### Lattice parameter c, formation energy and mean nearest-neighbour distance of crystals of the NiAs type

Below are 7 crystals of the NiAs type with their lattice parameter c, formation energy and mean nearest-neighbour distance. The values come from calculations with PW91, run in SIESTA. The column for mean atomic mass follows directly from each formula.

```
crystal  c (Å)  mean atomic mass (u)  formation energy (eV/atom)  mean nearest-neighbour distance (Å)
ZrS      7.092                  61.6                       -1.75                               2.6481
ZrTe     7.962                 109.4                       -0.85                               2.9466
HfSi     6.656                 103.3                       -0.46                               2.7256
PdSi     5.731                  67.3                       -0.35                               2.5241
LiAg     8.828                  57.4                       -0.18                               2.7870
CoAs     5.051                  66.9                       -0.14                               2.4237
SiC      4.790                  20.0                        0.58                               2.0544
```

Crystals with a larger mean nearest-neighbour distance mostly have a larger lattice parameter c. The tendency does not hold for ZrTe and LiAg. The mean nearest-neighbour distance of ZrTe is larger (2.9466 Å, against 2.7870 Å for LiAg). Its lattice parameter c is smaller (7.962 Å, against 8.828 Å). Among the crystals, 3 contain silicon. On average, their lattice parameter c is 5.726 Å. The remaining crystals average 7.233 Å.